**Table of calculated maximum shift of a host atom, defect formation energy and outward shift of the neighbours: germanium vacancies**

For 15 germanium vacancies, the maximum shift of a host atom, defect formation energy and outward shift of the neighbours were calculated with PET-OMat-S using UPET, and the results are given in the table.

```
crystal,crystal structure,defect,max. shift of a host atom (Å),defect formation energy (eV),mean outward shift of neighbours (Å)
Si3Ge3C2,P3m1,"Ge vacancy (next to 1 C), cell of 31 atoms",0.46,-0.79,0.14
Ge7Te4SeS2,Cm,"Ge vacancy (site 3 of 7), cell of 41 atoms",0.35,0.29,0.31
Pt4Si3Ge3,P-6m2,"Ge vacancy (7-fold site), cell of 29 atoms",0.18,0.61,-0.13
Si3Ge4Sn,R3m,"Ge vacancy (site 3 of 4), cell of 31 atoms",2.19,1.27,-0.55
FeCo2Ge,Heusler,"Ge vacancy, cell of 31 atoms",0.05,1.91,-0.03
SiGe9,R3m,"Ge vacancy (site 1 of 9), cell of 29 atoms",0.37,2.37,-0.30
SiGe6,R-3m,"Ge vacancy (site 6 of 6), cell of 55 atoms",0.33,2.41,-0.18
Nb5Ge3,I4/mcm,"Ge vacancy (10-fold site), cell of 31 atoms",0.09,2.62,-0.02
Si6Ge5Sn,P3m1,"Ge vacancy (site 1 of 5), cell of 35 atoms",0.34,3.01,-0.33
Si5Ge7,P3m1,"Ge vacancy (site 2 of 7), cell of 47 atoms",0.34,3.17,-0.16
Si8Ge3Sn,P3m1,"Ge vacancy (site 2 of 3), cell of 35 atoms",0.63,3.48,-0.33
Ge2PbC3,P3m1,"Ge vacancy (site 2 of 2), cell of 23 atoms",0.33,3.92,0.07
PbGeO3,R3c,"Ge vacancy, cell of 29 atoms",0.65,4.71,0.23
Ge2SiN4,Pm,"Ge vacancy (site 3 of 4), cell of 27 atoms",0.16,8.69,-0.02
Si3Ge3N8,P-6,"Ge vacancy, cell of 27 atoms",0.20,8.84,0.05
```

No clear relation between maximum shift of a host atom and outward shift of the neighbours is apparent in this table. When the table is divided into the 3 crystals that contain tin and the others, mean outward shifts of the neighbours of -0.40 Å and 0.00 Å are found, respectively. The outward shift of the neighbours is largest for the Ge vacancy in Ge7Te4SeS2 (0.31 Å) and smallest for the Ge vacancy in Si3Ge4Sn (-0.55 Å). Only neutral defects are considered, with energies referred to the pure elements as the source and sink of atoms.